This table lists the longitudinal speed of sound, Grüneisen parameter, shear modulus and heat capacity at 300 K of 15 crystals that contain bismuth, which I calculated with PBEsol in VASP.

```
crystal             longitudinal speed of sound (km/s)  Grüneisen parameter at 300 K  shear modulus (GPa)  isobaric heat capacity at 300 K (J/(K·mol of atoms))
BiVO4 (I4_1/a)                                   5.354                          1.78                49.18                                                  19.7
LuBi2ClO4 (P4/mmm)                               3.911                          1.43                42.08                                                  21.7
Bi2TeO2 (I4/mmm)                                 3.697                          2.16                38.60                                                  23.6
TaSiBi (P4/nmm)                                  4.438                          1.69                82.17                                                  23.6
Sr3BiN (Pm-3m)                                   4.158                          1.37                39.62                                                  24.0
YSc3Ni4Bi4 (P-43m)                               4.434                          1.67                58.22                                                  24.1
Y3ScNi4Bi4 (P-43m)                               4.301                          1.69                55.99                                                  24.3
Bi4Se3 (R-3m)                                    2.860                          1.25                20.88                                                  24.9
AgBiS2 (R-3m)                                    3.734                          2.31                20.77                                                  25.0
LiBiSe2 (R-3m)                                   3.365                          1.74                24.90                                                  25.0
NaBiSe2 (R-3m)                                   3.313                          1.51                22.19                                                  25.0
KSnBi (P6_3mc)                                   2.653                          1.15                12.33                                                  25.0
PtBi2 (Pa-3)                                     3.181                          1.85                30.11                                                  25.1
Sr2CaBi2 (P-3m1)                                 2.918                          1.54                13.01                                                  25.1
TlBiTeSe (C2/m)                                  2.834                          1.73                21.29                                                  25.4
```

The longitudinal speed of sound is highest for BiVO4, at 5.354 km/s, and lowest for KSnBi, at 2.653 km/s. Most crystals with a higher shear modulus also come out with a higher longitudinal speed of sound. Against this tendency, the longitudinal speed of sound of PtBi2 (3.181 km/s) is lower than that of AgBiS2 (3.734 km/s), although PtBi2 has a higher shear modulus (30.11 GPa against 20.77 GPa). YSc3Ni4Bi4 is a further exception when compared with BiVO4. Its shear modulus of 58.22 GPa is higher than the 49.18 GPa of BiVO4, and still its longitudinal speed of sound of 4.434 km/s is lower than the 5.354 km/s of BiVO4. The mean longitudinal speed of sound comes to 4.321 km/s over the 3 crystals that contain oxygen, and to 3.516 km/s over all others. Whether each of these crystals can be made is not something these calculations can tell. A few exist only on paper.